## Computed Fermi velocity and density of states near the Fermi level for crystals of two elements

The Fermi velocity and density of states near the Fermi level of the 7 crystals of two elements in the following table are calculated values, obtained with PBEsol as implemented in GPAW 26.7.0 with local orbitals. The geometries were taken from an earlier relaxation with PBE.

```
crystal	mean Fermi velocity (×10⁵ m/s)	DOS within 0.2 eV of the Fermi level (states/eV per atom)
CoRu (CsCl type)	3.1	1.80
CoCu3 (Fm-3m)	1.7	1.46
Fe3Pt (Cu3Au type)	3.0	1.13
TiPt (Pmma)	3.3	1.02
BaSn (Cmcm)	3.5	0.43
Cu3Pt (Fm-3m)	7.6	0.32
AlCu3 (Fm-3m)	12.1	0.27
```

There is a general tendency for the Fermi velocity to be lower in crystals whose density of states near the Fermi level is higher. This is not without exceptions. CoRu, whose density of states near the Fermi level of 1.80 states/eV per atom is higher than that of CoCu3 (1.46 states/eV per atom), has a Fermi velocity of 3.1 ×10⁵ m/s, which is higher than the 1.7 ×10⁵ m/s of CoCu3.

Among the entries, AlCu3 has the highest Fermi velocity at 12.1 ×10⁵ m/s, while CoCu3 has the lowest, at 1.7 ×10⁵ m/s. Taken separately, the 3 crystals that contain copper average 7.1 ×10⁵ m/s in Fermi velocity, and the rest average 3.2 ×10⁵ m/s.